**Computed maximum zone-centre phonon frequency without LO shift, minimum optical phonon frequency and volume per atom of crystals of space group P-3m1**

The following table holds the maximum zone-centre phonon frequency without LO shift, minimum optical phonon frequency and volume per atom of 7 crystals of space group P-3m1. All values come from calculations with PET-OMat-S in UPET.

```
crystal   max. phonon at Γ, no LO shift (cm⁻¹)  min. optical phonon at Γ (cm⁻¹)  volume per atom (Å³)
ZrTiC2                                     680                           105.69                11.646
BaEuSi4                                    403                            80.39                23.112
HfNbAlC                                    617                            64.11                15.754
LaCd2Ge2                                   169                            56.39                25.393
InAg3                                      154                            41.62                19.436
NaAgB2C2                                  1015                           -66.08                 9.874
Ti4Mo2BN                                   643                           -72.49                13.645
```

LaCd2Ge2 gives the largest volume per atom, 25.393 Å³. At the other end, NaAgB2C2 gives 9.874 Å³. The maximum zone-centre phonon frequency without LO shift and the volume per atom tend to run in opposite directions: where the maximum zone-centre phonon frequency without LO shift is higher, the volume per atom is usually smaller. A case that does not fit is the comparison of BaEuSi4 (maximum zone-centre phonon frequency without LO shift 403 cm⁻¹, volume per atom 23.112 Å³) with InAg3 (maximum zone-centre phonon frequency without LO shift 154 cm⁻¹, volume per atom 19.436 Å³), where the higher maximum zone-centre phonon frequency without LO shift is accompanied by a larger volume per atom. For the 3 crystals that contain carbon, the mean volume per atom is 12.425 Å³, compared with 20.396 Å³ for the rest.

Each negative frequency in the table represents an imaginary phonon frequency. Its presence tells us that the structure, in this form, is not stable.